For 7 crystals of three elements we calculated the Fermi velocity, volume per atom and density with RPBE, using GPAW 26.7.0, and the results are collected in the following table.

```
crystal,mean Fermi velocity (×10⁵ m/s),volume per atom (Å³),density (g/cm³)
HfRuN2 (P4/mmm),3.2,11.167,11.4
NiIrSi2 (P4mm),4.4,13.176,9.7
BeCo2Ge (Heusler),2.7,10.649,7.8
Cu2AgSn (P-6m2),8.6,19.177,7.7
Al2NiRh (P4/mmm),4.6,13.201,6.8
Mn2TeO (P3m1),2.8,20.401,5.2
AlSbP2 (P-4m2),4.8,25.987,3.4
```

The highest density belongs to HfRuN2 (11.4 g/cm³). The lowest density belongs to AlSbP2 (3.4 g/cm³). As a rule of thumb for this table, the density is lower in crystals whose volume per atom is larger. Not every pair fits. HfRuN2 has a volume per atom of 11.167 Å³ and BeCo2Ge one of 10.649 Å³, so the volume per atom of HfRuN2 is larger, but the density of HfRuN2 is higher: 11.4 g/cm³, compared with 7.8 g/cm³ for BeCo2Ge. The higher density of HfRuN2 compared with BeCo2Ge comes from the mass of its atoms. Their mean mass is 76.9 u, against 49.9 u for BeCo2Ge, and since density is the mean atomic mass over the volume per atom, this outweighs the larger volume per atom of HfRuN2.